This table gathers the band gap and shear modulus of 15 crystals that contain oxygen, all computed at the PBEsol level with the unnamed code.

| crystal | structure | band gap (eV) | shear modulus (GPa) |
|---|---|---|---|
| Mg3ZnO4 | R-3m | 3.272 | 102.2 |
| ZrHf2Pb3O9 | Cm | 2.982 | 60.4 |
| TiGeO3 | cubic perovskite | 2.031 | 88.8 |
| CdSnO3 | R32 | 0.491 | 48.9 |
| ZrHfGe2O8 | I-4m2 | 4.226 | 87.0 |
| Si3GeO8 | C2 | 4.762 | 33.2 |
| K2TaSbO6 | Fm-3m | 2.633 | 123.3 |
| GdY3Sc4O12 | Pm | 3.505 | 85.8 |
| KAgO | I4/mmm | 1.549 | 14.1 |
| CsRb5O6 | Imm2 | 1.782 | 9.7 |
| Ti2GeSnO8 | Pmmm | 1.372 | 107.3 |
| SiSn3O8 | P2 | 1.647 | 95.4 |
| MgZn4O5 | Imm2 | 1.009 | 40.6 |
| SrTaNO2 | Pmc2_1 | 1.125 | 94.0 |
| W2MoO9 | Cmmm | 0.264 | 113.8 |

Among these crystals, K2TaSbO6 has the highest shear modulus, at 123.3 GPa, and CsRb5O6 the lowest, at 9.7 GPa. In this table, the band gap and the shear modulus show no clear relation to each other.